The band gap, density, effective hole mass and volume per atom of 11 crystals that contain zinc follow, all computed in SIESTA 5.4.2 with revPBE+D3.

```
crystal,band gap (eV),density (g/cm³),hole mass (mₑ),volume per atom (Å³)
Mg6ZnCdS8 (Cmmm),1.219,3.3,0.538,18.086
MgZnSi2O6 (R3),4.047,4.4,2.946,9.031
MgZn2Te2Se (P3m1),0.826,4.8,0.282,28.471
Zn6Te2SeS3 (P31m),1.050,5.0,0.328,22.553
ZnBe2CdSe4 (Cm),2.213,5.2,0.381,20.582
ZnBe2CdTeSe3 (Cm),2.018,5.3,0.313,22.138
ZnBe2CdTe3Se (Cm),1.929,5.5,0.279,24.765
ZnBe2CdTe4 (Cm),2.121,5.6,0.303,26.353
Zn2CdTe3 (C222_1),1.213,5.6,0.199,30.983
ZnCd2Hg2S5 (Imm2),0.808,5.8,0.242,24.233
ZnSnO2 (P4/nmm),1.309,6.1,0.686,14.698
```

The effective hole mass is largest for MgZnSi2O6, at 2.946 mₑ, and smallest for Zn2CdTe3, at 0.199 mₑ. Across the table, effective hole masses and volumes per atom mostly move in opposite directions. Compare MgZn2Te2Se with ZnCd2Hg2S5: the effective hole mass of MgZn2Te2Se is larger at 0.282 mₑ (against 0.242 mₑ), but its volume per atom of 28.471 Å³ is larger than the 24.233 Å³ of ZnCd2Hg2S5. The mean effective hole mass is 1.255 mₑ for the 3 crystals that contain magnesium and 0.341 mₑ for all others.